# Table of density, formation energy and mean nearest-neighbour distance for crystals that contain selenium

This table holds density, formation energy and mean nearest-neighbour distance for 12 crystals that contain selenium. The values come from PET-MAD-S 1.6 calculations in UPET 0.3.1. No calculation enters the mean atomic mass, which follows from the formula.

<table>
<tr><th>crystal</th><th>structure</th><th>mean atomic mass (u)</th><th>density (g/cm³)</th><th>formation energy (eV/atom)</th><th>mean nearest-neighbour distance (Å)</th></tr>
<tr><td>Zr4Se5S3</td><td>P1</td><td>71</td><td>5.2</td><td>-1.57</td><td>2.61</td></tr>
<tr><td>MgZn3Hg2Se6</td><td>Cc</td><td>91</td><td>6.0</td><td>-0.76</td><td>2.50</td></tr>
<tr><td>Zn5Te2Se2S</td><td>R3m</td><td>77</td><td>5.3</td><td>-0.75</td><td>2.46</td></tr>
<tr><td>Pb2TeSe</td><td>Imma</td><td>155</td><td>7.9</td><td>-0.58</td><td>3.15</td></tr>
<tr><td>Pb8Te4Se3S</td><td>I4/mmm</td><td>152</td><td>7.9</td><td>-0.56</td><td>3.12</td></tr>
<tr><td>Sn2Pb2SeS3</td><td>R3m</td><td>103</td><td>6.5</td><td>-0.56</td><td>2.96</td></tr>
<tr><td>Cd3HgPb2Te4Se2</td><td>Cm</td><td>135</td><td>6.7</td><td>-0.50</td><td>2.78</td></tr>
<tr><td>ZnCu2PbSe2S2</td><td>Fmm2</td><td>78</td><td>5.8</td><td>-0.45</td><td>2.37</td></tr>
<tr><td>Ga4Au4TeSe6S</td><td>Amm2</td><td>106</td><td>4.9</td><td>-0.21</td><td>2.41</td></tr>
<tr><td>GeBi2Te3Se</td><td>Imm2</td><td>136</td><td>6.8</td><td>-0.11</td><td>2.83</td></tr>
<tr><td>Hg3Se2S</td><td>P-3m1</td><td>132</td><td>9.5</td><td>-0.10</td><td>2.83</td></tr>
<tr><td>Ge3Sb2Te3Se3</td><td>Cm</td><td>98</td><td>5.6</td><td>-0.09</td><td>2.68</td></tr>
</table>

The mean nearest-neighbour distance is largest for Pb2TeSe (3.15 Å) and smallest for ZnCu2PbSe2S2 (2.37 Å). As a rule, a higher density goes with a larger mean nearest-neighbour distance in this table. ZnCu2PbSe2S2 runs against this: its density is higher than that of Zr4Se5S3 (5.8 g/cm³ against 5.2 g/cm³), but its mean nearest-neighbour distance is smaller (2.37 Å against 2.61 Å).